## Ionisation energy and band gap, computed for films with (100) faces

This table contains 14 films with (100) faces with their ionisation energy and band gap, calculated with PBE in CP2K 2026.2. Input structures: relaxed with PBEsol.

| crystal | crystal structure | film | ionisation energy (eV) | band gap (eV) |
|---|---|---|---|---|
| TiO2(100) | P2_1/c | 4.7 Å | 7.7 | 2.4 |
| SrBrF(100) | P4/nmm | 4.2 Å | 7.3 | 4.9 |
| Al2O3(100) | C2/m | 11.5 Å | 7.1 | 4.4 |
| SiO2(100) | Pna2_1 | 10.2 Å | 6.9 | 2.4 |
| ScTaO4(100) | Cmmm | 13.3 Å | 6.7 | 0.9 |
| Zr2SO3(100) | – | 10 Å, S at the surface | 6.6 | 1.4 |
| NaGeNO(100) | Pca2_1 | 14.0 Å | 5.5 | 2.3 |
| AlBN2(100) | Pmn2_1 | 4.2 Å | 5.3 | 2.3 |
| Si3GeC2(100) | Imm2 | 7.8 Å | 5.2 | 0.2 |
| GaIn2As3(100) | Imm2 | 4.2 Å | 5.1 | 1.5 |
| Si5Ge(100) | Imm2 | 3.9 Å, H-capped | 5.0 | 2.2 |
| Ga5SbAs4(100) | Imm2 | 8.1 Å | 4.8 | 0.9 |
| SnPb4Se5(100) | I4/mmm | 4.3 Å | 4.7 | 1.3 |
| YSc4N5(100) | C2/m | 9.3 Å | 3.8 | 0.6 |

Ionisation energy and band gap tend to rise together across the table. One exception: ionisation energy is 6.7 eV for ScTaO4(100) and 5.0 eV for Si5Ge(100), while band gap is 0.9 eV for ScTaO4(100) and 2.2 eV for Si5Ge(100), so the band gap of ScTaO4(100) is smaller despite its higher ionisation energy. A further exception is Si3GeC2(100), which has the higher ionisation energy (5.2 eV against 4.7 eV for SnPb4Se5(100)), yet its band gap is smaller than that of SnPb4Se5(100) (0.2 eV against 1.3 eV). Ionisation energy ranges from 3.8 eV for YSc4N5(100) to 7.7 eV for TiO2(100). For AlBN2(100) and Si3GeC2(100), ionisation energy is nearly the same, 5.3 eV and 5.2 eV. Band gap, at 2.3 eV and 0.2 eV, is clearly different. Crystals that contain oxygen (6 entries) have a mean ionisation energy of 6.8 eV, the others one of 5.2 eV.